# Films with (10-10) faces: surface energy and mean nearest-neighbour distance

This screening covers 12 films with (10-10) faces. For each crystal, the surface energy and mean nearest-neighbour distance were computed at the PET-OMat-S level using UPET.

```
crystal         crystal structure    film  surface energy (J/m²)  mean nearest-neighbour distance (Å)
CaCdPb(10-10)               P-62m   6.7 Å                  0.663                               3.1018
GaSn(10-10)             NiAs type   3.8 Å                  0.490                               2.8715
CdTe(10-10)              wurtzite  15.8 Å                  0.170                               2.8302
Os(10-10)                     hcp   9.4 Å                  3.265                               2.6642
Tc(10-10)                     hcp   7.1 Å                  2.649                               2.6548
ZrRuAs(10-10)               P-62m  11.4 Å                  1.834                               2.5901
CoTe(10-10)             NiAs type  13.3 Å                  0.518                               2.5641
AlAs(10-10)              wurtzite  13.8 Å                  0.634                               2.4516
CoAuAs2(10-10)              P-3m1  13.3 Å                  0.575                               2.4349
ZnS(10-10)               wurtzite   9.8 Å                  0.378                               2.2976
Nb2C(10-10)             CdI2 type  13.6 Å                  2.763                               2.1756
AlF3(10-10)                  R-3c   7.1 Å                  0.849                               1.7235
```

The data give no sign of a systematic connection between mean nearest-neighbour distance and surface energy. ZrRuAs(10-10) and CoTe(10-10) have nearly the same mean nearest-neighbour distance, at 2.5901 Å and 2.5641 Å. Their surface energies differ clearly, at 1.834 J/m² and 0.518 J/m².